Calculated density of states near the Fermi level and volume per atom of crystals that contain tellurium

Below, the density of states near the Fermi level and volume per atom are listed for 15 crystals that contain tellurium. These values were obtained from calculations with PBEsol in VASP 6.6.1.

\begin{tabular}{lrrr}
\hline
crystal & structure & DOS within 0.2 eV of the Fermi level (states/eV per atom) & volume per atom (Å³) \\
\hline
Zr6FeTeS & P-6 & 0.847 & 19.1 \\
CdHgTeSe & P4/mmm & 0.376 & 25.0 \\
YAsTeSe & R3m & 0.368 & 26.5 \\
NaSc2AgTe4 & P4/mmm & 0.265 & 25.6 \\
HgZnTe2 & R-3m & 0.573 & 24.9 \\
BiSbTe2Se & Imm2 & 0.648 & 29.7 \\
ZnCdTe2 & I4/mcm & 0.525 & 24.7 \\
LiBTeSe & Pmm2 & 0.162 & 20.1 \\
Ge2SnTe2Se & P-3m1 & 0.029 & 25.9 \\
CuBiTeO & P4/nmm & 0.081 & 19.0 \\
PtTe2 & CdI2 type & 0.430 & 24.3 \\
NaAsTe2 & P4/mbm & 0.739 & 26.5 \\
ZnAu2SnTe4 & I-42m & 0.198 & 30.9 \\
YGaTe2H2 & Pmm2 & 0.199 & 19.0 \\
LaTaTe2O2 & R-3m & 0.617 & 19.6 \\
\hline
\end{tabular}

The highest density of states near the Fermi level in the table is found for Zr6FeTeS (0.847 states/eV per atom), and the lowest for Ge2SnTe2Se (0.029 states/eV per atom). Within this table, the density of states near the Fermi level gives no clear indication of the volume per atom. A clear difference in volume per atom (30.9 Å³ against 19.0 Å³) is found between ZnAu2SnTe4 and YGaTe2H2, even though their densities of states near the Fermi level (0.198 states/eV per atom and 0.199 states/eV per atom) are close. These results say nothing about whether each crystal can be made, and some of the crystals exist only on paper.